## Crystals of three elements: maximum zone-centre phonon frequency without LO shift, bulk modulus and density

The table holds calculated maximum zone-centre phonon frequency without LO shift, bulk modulus and density for 8 crystals of three elements. The method was SevenNet-l3i5, and the program was SevenNet.

<table>
<tr><th>crystal</th><th>structure</th><th>max. phonon at Γ, no LO shift (cm⁻¹)</th><th>bulk modulus (GPa)</th><th>density (g/cm³)</th></tr>
<tr><td>ZrTi3Si4</td><td>Pmmm</td><td>345.0</td><td>119</td><td>4.60</td></tr>
<tr><td>InCoAu</td><td>P6_3/mmc</td><td>192.5</td><td>129</td><td>12.40</td></tr>
<tr><td>NaInS2</td><td>Pna2_1</td><td>324.3</td><td>31</td><td>3.02</td></tr>
<tr><td>NbV2W3</td><td>Cmmm</td><td>288.9</td><td>268</td><td>13.22</td></tr>
<tr><td>Si3GeSn2</td><td>P3m1</td><td>411.9</td><td>61</td><td>4.29</td></tr>
<tr><td>Ta2V3C5</td><td>P-6m2</td><td>784.6</td><td>270</td><td>9.43</td></tr>
<tr><td>TiVSi4</td><td>F222</td><td>446.6</td><td>147</td><td>4.40</td></tr>
<tr><td>VMoC</td><td>P3m1</td><td>583.1</td><td>203</td><td>7.39</td></tr>
</table>

- There is a trend. A higher density tends to go with a higher bulk modulus.
- The trend fails for InCoAu and VMoC. Their density values are 12.40 g/cm³ and 7.39 g/cm³. Their bulk modulus values are 129 GPa and 203 GPa. The bulk modulus of InCoAu is lower, although its density is higher.
- On average, the bulk modulus is 222 GPa for the crystals that contain vanadium, of which there are 4. It is 85 GPa for the rest.
- Ta2V3C5 has the highest bulk modulus in the table, 270 GPa. The lowest bulk modulus belongs to NaInS2, with 31 GPa.